Each row holds one of 9 crystals of space group Cmmm. The columns give the bulk modulus and shear modulus, calculated with MACE-MPA-0 in MACE.

| crystal | bulk modulus (GPa) | shear modulus (GPa) |
|---|---|---|
| W3MoSi8 | 294.07 | 194.9 |
| Co3Ni2Ru5 | 260.80 | 133.0 |
| Fe4Ni3Pt | 181.84 | 76.8 |
| TaSeO | 134.37 | 63.3 |
| MnPbO4 | 126.86 | 57.9 |
| LaCo4Ni | 126.30 | 45.4 |
| Hf3TiSi4 | 109.11 | 48.0 |
| In3Ni2Au | 87.57 | 38.0 |
| SrCa2Ni3O6 | 83.85 | 56.6 |

Among these crystals, the shear modulus is highest for W3MoSi8 (194.9 GPa). It is lowest for In3Ni2Au (38.0 GPa). The bulk modulus mostly rises with the shear modulus. Crystals with a higher shear modulus usually show a higher bulk modulus. Against the trend, the bulk modulus of SrCa2Ni3O6 is lower than that of LaCo4Ni, at 83.85 GPa against 126.30 GPa. This holds although the shear modulus of SrCa2Ni3O6 is higher, at 56.6 GPa against 45.4 GPa.